In the table below are the density of states near the Fermi level and mean nearest-neighbour distance of 12 films that contain nitrogen. These values were not taken from elsewhere but calculated by us with PBE in CP2K 2026.2.

| crystal | crystal structure | film | DOS within 0.2 eV of the Fermi level (states/eV per atom) | mean nearest-neighbour distance (Å) |
|---|---|---|---|---|
| Zr3CN2(001) | I4/mmm | 13.8 Å | 0.3 | 2.27 |
| Ca2N(11-20) | R-3m | 3.6 Å | 0.3 | 2.22 |
| ZrN(110) | rock salt | 9.7 Å | 0.4 | 2.23 |
| Sr4Ca6N5(11-20) | – | 9 Å, Sr at the surface | 0.4 | 2.35 |
| TiN(001) | rock salt | 6.3 Å | 0.4 | 2.06 |
| TiMoN2(11-20) | P-3m1 | 9.9 Å | 0.5 | 2.09 |
| HfTiN2(110) | P4/mmm | 4.4 Å | 0.5 | 2.12 |
| TaN(11-20) | – | 9 Å, Ta at the surface | 0.5 | 2.15 |
| NbN(11-20) | WC type | 7.4 Å | 0.6 | 2.16 |
| Mo2N(10-11) | R-3m | 7.3 Å | 0.7 | 2.10 |
| TaMoN(100) | P4/nmm | 6.2 Å | 0.7 | 2.09 |
| Ti2N(110) | I4_1/amd | 5.8 Å | 1.0 | 1.99 |

On the whole, crystals with a higher density of states near the Fermi level tend to have a smaller mean nearest-neighbour distance, although the trend is not without exceptions. This tendency does not hold everywhere. NbN(11-20) has a higher density of states near the Fermi level than TiN(001) (0.6 states/eV per atom against 0.4 states/eV per atom), yet its mean nearest-neighbour distance of 2.16 Å is larger than the 2.06 Å of TiN(001). Of all the entries, Sr4Ca6N5(11-20) shows the largest mean nearest-neighbour distance, namely 2.35 Å, and Ti2N(110) the smallest, namely 1.99 Å.